### Computed bulk modulus, Poisson's ratio and density of crystals that contain cobalt

For 11 crystals that contain cobalt, the bulk modulus, Poisson's ratio and density given below were computed with LAMMPS at the EAM level.

| crystal | bulk modulus (GPa) | Poisson's ratio | density (g/cm³) |
|---|---|---|---|
| Al2CoAg (R3m) | 114.41 | 0.34 | 5.979 |
| Fe3Co3Ni2 (P2/c) | 152.86 | 0.35 | 8.540 |
| Fe2CoPd3 (Amm2) | 167.22 | 0.37 | 10.211 |
| CoNiPd (I4mm) | 164.15 | 0.35 | 9.943 |
| Co3Pt (Cu3Au type) | 193.38 | 0.37 | 13.016 |
| Fe2CoPt (Pmmm) | 169.62 | 0.39 | 12.718 |
| CoNi3Pd2 (Amm2) | 157.09 | 0.34 | 9.973 |
| Co4Ni8PdPt (P2/m) | 177.23 | 0.33 | 10.277 |
| Co5NiPd (Cm) | 171.61 | 0.35 | 9.273 |
| CoAg3 (Pmmm) | 122.46 | 0.34 | 10.149 |
| Co3Ni3Pd2 (Pm) | 160.21 | 0.34 | 9.657 |

Of all entries, Co3Pt shows the highest bulk modulus, 193.38 GPa, whereas the bulk modulus of Al2CoAg, 114.41 GPa, is the lowest. With some exceptions, the crystals with a higher density also show a higher bulk modulus. One departure from the trend concerns CoAg3 and Co5NiPd: the density of CoAg3 is higher (10.149 g/cm³ versus 9.273 g/cm³), yet its bulk modulus (122.46 GPa) is lower than that of Co5NiPd (171.61 GPa). Averaged over the 3 crystals that contain platinum, the bulk modulus is 180.08 GPa. The other crystals average 151.25 GPa.